Comparing crystals that contain chlorine by density and volume per atom

Below you will find 10 crystals that contain chlorine. Their density and volume per atom were calculated with PET-MAD-S 1.6, and UPET was the program used. The column with the mean atomic mass is worked out from the formula and is not an output of the calculations.

| crystal | structure | density (g/cm³) | volume per atom (Å³) | mean atomic mass (u) |
|---|---|---|---|---|
| ZnSiCl6 | P3 | 2.88 | 22.078 | 38.3 |
| Li2ICl | P3m1 | 2.79 | 26.194 | 44.1 |
| AlSbP2Cl2 | P2/m | 3.48 | 22.415 | 46.9 |
| ZnCdCl4 | I-4 | 3.11 | 28.416 | 53.3 |
| Na4MgTe2BrCl | I4mm | 3.41 | 26.332 | 54.1 |
| BaHCl | P4/nmm | 4.14 | 23.241 | 57.9 |
| Rb2LiBiCl6 | P4/mmm | 3.26 | 30.497 | 60.0 |
| Cs2CdHgCl6 | Fm-3m | 4.43 | 29.650 | 79.2 |
| SeICl | R-3 | 3.22 | 41.540 | 80.4 |
| CsBr2Cl | P4/mmm | 2.84 | 48.018 | 82.0 |

- Among these crystals, CsBr2Cl has the largest volume per atom (48.018 Å³). The smallest value, 22.078 Å³, is found for ZnSiCl6.
- Next, compare volume per atom and mean atomic mass. In this table, a larger volume per atom usually goes along with a higher mean atomic mass.
- Not every pair follows it. Compare ZnCdCl4 and BaHCl: the volume per atom of ZnCdCl4 is 28.416 Å³, that of BaHCl is 23.241 Å³, but for the mean atomic mass we find 53.3 u for ZnCdCl4 and 57.9 u for BaHCl, so the mean atomic mass of ZnCdCl4 is lower.